The elastic constant C44, mean nearest-neighbour distance and minimum optical phonon frequency of crystals that contain lithium

Calculations with PBEsol in VASP 6.6.1 give the elastic constant C44, mean nearest-neighbour distance and minimum optical phonon frequency of the 8 crystals that contain lithium listed in the table below.

```
crystal	structure	C44 (GPa)	mean nearest-neighbour distance (Å)	min. optical phonon at Γ (cm⁻¹)
LiHf2	I4/mmm	44.01	3.0009	127.50
CaLiSb	P4/nmm	30.53	2.9367	78.08
Li3Ag	Fm-3m	21.69	2.7586	173.38
LiInGe	half-Heusler	40.20	2.7234	182.90
Na2Li2SeS	R3m	17.12	2.6825	82.94
Li2Zn	P6/mmm	10.81	2.5668	-64.85
NaLiS2	P6_3/mmc	0.24	2.4232	-49.57
LiBS2	I-42d	57.92	2.0487	152.96
```

The highest minimum optical phonon frequency in the table belongs to LiInGe (182.90 cm⁻¹), the lowest to Li2Zn (−64.85 cm⁻¹). As a broad tendency, the crystals with the higher elastic constant C44 are also those with the higher minimum optical phonon frequency, but the tendency admits exceptions. LiHf2 is an exception: its elastic constant C44 is higher than that of Li3Ag (44.01 GPa against 21.69 GPa), yet its minimum optical phonon frequency is lower, 127.50 cm⁻¹ against 173.38 cm⁻¹. The comparison of LiBS2 with LiInGe likewise runs against the trend. The elastic constant C44 of LiBS2 is higher (57.92 GPa versus 40.20 GPa), but its minimum optical phonon frequency of 152.96 cm⁻¹ is lower than the 182.90 cm⁻¹ of LiInGe. By convention, imaginary phonon frequencies are listed in the table as negative numbers. A structure with such a frequency is not stable in this form.